Calculated maximum atomic spin moments of crystals that contain oxygen

We calculated the maximum atomic spin moments of 13 crystals that contain oxygen with WC, using SIESTA 5.4.2, and collected the results in the table below. The crystal structures used here had been relaxed beforehand with PBE. The mean atomic mass column is derived from the formula alone and is not part of the computed results.

```
crystal     structure  max. spin moment of an atom (μB)  mean atomic mass (u)
VSeO5            Pnma                              0.99                    30
LaCoPO         P4/nmm                              0.53                    61
VPO4              I-4                              1.83                    24
FeNi2SbO6          R3                              1.49                    39
CrO2         P4_2/mnm                              2.04                    28
YCr2BiO6           R3                              2.82                    50
Cr2O3            R-3c                              2.88                    30
TiVO3             R-3                              1.82                    29
Mn2O3            R-3c                              3.78                    32
NbFePb2O6      P4/mmm                              3.59                    66
YCrO3            Pnma                              2.68                    38
Mn2HgO4          Fddd                              3.59                    53
Ba2CrSi2O8       P4bm                              1.89                    39
```

For the maximum atomic spin moment, the range runs from 0.53 μB for LaCoPO up to 3.78 μB for Mn2O3. For this set of crystals, knowing the maximum atomic spin moment tells us little about the mean atomic mass. The mean maximum atomic spin moment is 1.55 μB for the group of 3 crystals that contain vanadium, against 2.53 μB outside that group.